# Ionisation energy, minimum direct gap and electron affinity of films that contain tellurium

Using SIESTA, the ionisation energy, minimum direct gap and electron affinity of the 9 films that contain tellurium collected in this table were computed with AM05. Prior to computing the properties, each structure was relaxed with PBEsol.

<table>
<tr><th>crystal</th><th>crystal structure</th><th>film</th><th>ionisation energy (eV)</th><th>minimum direct gap (eV)</th><th>electron affinity (eV)</th></tr>
<tr><td>GeSn4Te4Se(11-20)</td><td>R3m</td><td>4.3 Å</td><td>4.4</td><td>0.8</td><td>3.68</td></tr>
<tr><td>Zn5Te2Se2S(11-20)</td><td>R3m</td><td>6.1 Å</td><td>5.4</td><td>2.2</td><td>3.31</td></tr>
<tr><td>SnPb2TeSe2(010)</td><td>Imm2</td><td>6.2 Å</td><td>4.2</td><td>1.0</td><td>3.22</td></tr>
<tr><td>Cd3Te2Se(100)</td><td>I-4m2</td><td>4.5 Å</td><td>5.3</td><td>2.1</td><td>3.18</td></tr>
<tr><td>Cd2Hg2Te3Se(11-20)</td><td>P3m1</td><td>11.3 Å</td><td>5.2</td><td>1.1</td><td>4.12</td></tr>
<tr><td>GaCuTeS(11-20)</td><td>R3m</td><td>6.0 Å</td><td>4.8</td><td>0.4</td><td>4.48</td></tr>
<tr><td>YInTeSe(11-20)</td><td>R3m</td><td>6.3 Å</td><td>4.1</td><td>1.3</td><td>2.99</td></tr>
<tr><td>ScZn2Te3H(11-20)</td><td>P-6m2</td><td>5.8 Å</td><td>5.0</td><td>0.8</td><td>4.37</td></tr>
<tr><td>CdHg2Te3(010)</td><td>Imm2</td><td>13.8 Å</td><td>4.9</td><td>0.8</td><td>4.08</td></tr>
</table>

There is a general tendency for the electron affinity to be smaller where the minimum direct gap is larger. This does not hold for Zn5Te2Se2S(11-20) compared with YInTeSe(11-20). With a larger minimum direct gap, 2.2 eV versus 1.3 eV, Zn5Te2Se2S(11-20) nonetheless has a larger electron affinity, 3.31 eV versus 2.99 eV. With 2.2 eV, Zn5Te2Se2S(11-20) shows the largest minimum direct gap in the table, while the smallest minimum direct gap, 0.4 eV, belongs to GaCuTeS(11-20).